**Table of density, Fermi velocity and density of states near the Fermi level for crystals that contain tin**

This table gives calculated density, Fermi velocity and density of states near the Fermi level for 10 crystals that contain tin. The calculations used PBEsol and were run in GPAW 26.7.0.

<table>
<tr><th>crystal</th><th>structure</th><th>density (g/cm³)</th><th>mean Fermi velocity (×10⁵ m/s)</th><th>DOS within 0.2 eV of the Fermi level (states/eV per atom)</th></tr>
<tr><td>ZnPt2Sn</td><td>F-43m</td><td>14.66</td><td>6.8</td><td>0.494</td></tr>
<tr><td>LuPtSn2</td><td>P4/mmm</td><td>12.29</td><td>7.0</td><td>0.464</td></tr>
<tr><td>NiAg2Sn</td><td>F-43m</td><td>10.12</td><td>8.0</td><td>0.419</td></tr>
<tr><td>PdSn</td><td>R-3m</td><td>10.08</td><td>6.7</td><td>0.553</td></tr>
<tr><td>SnPb</td><td>CsCl type</td><td>9.72</td><td>12.0</td><td>0.591</td></tr>
<tr><td>CdSnN2</td><td>R3m</td><td>6.91</td><td>1.9</td><td>0.162</td></tr>
<tr><td>SnPbAs2</td><td>R3m</td><td>6.71</td><td>6.2</td><td>0.470</td></tr>
<tr><td>ScCuSn</td><td>half-Heusler</td><td>6.50</td><td>3.9</td><td>0.169</td></tr>
<tr><td>GeSn</td><td>R-3m</td><td>5.52</td><td>5.3</td><td>0.177</td></tr>
<tr><td>CaLiSn2</td><td>F-43m</td><td>4.66</td><td>5.6</td><td>0.461</td></tr>
</table>

There is a general tendency for the density of states near the Fermi level to be higher when the Fermi velocity is higher. Compared with PdSn, NiAg2Sn has a higher Fermi velocity (8.0 ×10⁵ m/s versus 6.7 ×10⁵ m/s) but a lower density of states near the Fermi level (0.419 states/eV per atom versus 0.553 states/eV per atom), contrary to the general pattern.